The following table gives the mean nearest-neighbour distance, formation energy and density of 12 crystals that contain silver, as calculated with PBEsol in VASP.

```
crystal       structure  mean nearest-neighbour distance (Å)  formation energy (eV/atom)  density (g/cm³)
AgSn4             P-6m2                               3.1362                       0.012            7.952
AgAu3              Cmmm                               2.8766                      −0.038           17.208
Mg3CdAg4          Im-3m                               2.8482                      −0.213            7.198
NbAg            WC type                               2.8106                       0.252            9.807
ZnAg2SnTe4        I-42m                               2.6932                      −0.151            6.054
ZrAgSi2          P4/nmm                               2.6880                      −0.458            6.406
AgW3               P2/m                               2.6715                       0.455           17.207
AlCuAg2            C2/c                               2.6139                      −0.076            8.559
CdAg2SnSe2S2       Ama2                               2.5056                      −0.234            5.404
AlAg2Ir2As         P4mm                               2.4941                      −0.164           11.722
Nb3Ag2TeS6         Amm2                               2.4654                      −0.918            5.976
Co3Ag              Imm2                               2.4264                       0.309            9.827
```

Among these crystals, CdAg2SnSe2S2 had the lowest density (5.404 g/cm³) and AgAu3 the highest (17.208 g/cm³). The density and the formation energy tended to rise together: where the density was higher, the formation energy was usually higher as well.

A comparison of AlAg2Ir2As and AgSn4 gave a contrary result: AlAg2Ir2As had a higher density (11.722 g/cm³, against 7.952 g/cm³ for AgSn4), but its formation energy was lower (−0.164 eV/atom, against 0.012 eV/atom). With values of density of 6.054 g/cm³ and 5.976 g/cm³, ZnAg2SnTe4 and Nb3Ag2TeS6 were almost alike in this respect, yet their formation energy was clearly different: −0.151 eV/atom for ZnAg2SnTe4 and −0.918 eV/atom for Nb3Ag2TeS6. Averaged over the 3 crystals that contain tin, the density was 6.470 g/cm³, compared with 10.434 g/cm³ for the remaining crystals.